Each row of the table is one of 7 crystals that contain antimony. The columns give the minimum direct gap, effective hole mass and effective electron mass. All entries were obtained with r2SCAN in the unnamed code. Before these calculations, all structures were relaxed with rVV10.

```
crystal      structure  minimum direct gap (eV)  hole mass (mₑ)  electron mass (mₑ)
GeBiSb3Te7        P3m1                    0.386            0.06               0.139
GeBi2Sb2Te7      P-3m1                    0.485            0.07               0.136
Ge2BiSbTe5        P3m1                    0.545            0.08               0.122
ScGe2SbTe5        P3m1                    0.400            0.11               0.330
GeBiSb3S7         P3m1                    0.628            0.38               0.229
In3GeSbS7         P3m1                    1.010            0.56               0.483
Sc3GeSbS7         P3m1                    1.331            0.63               1.449
```

The minimum direct gap and the effective hole mass tend to rise together. This holds for most, though not necessarily all, entries. GeBi2Sb2Te7 does not fit this pattern when set beside ScGe2SbTe5. Its minimum direct gap is larger, 0.485 eV against 0.400 eV. Its effective hole mass is smaller, 0.07 mₑ against 0.11 mₑ. The 3 crystals that contain sulfur have a mean effective hole mass of 0.52 mₑ. The others have a mean of 0.08 mₑ. The largest effective hole mass in the table belongs to Sc3GeSbS7, with 0.63 mₑ. The smallest belongs to GeBiSb3Te7, with 0.06 mₑ.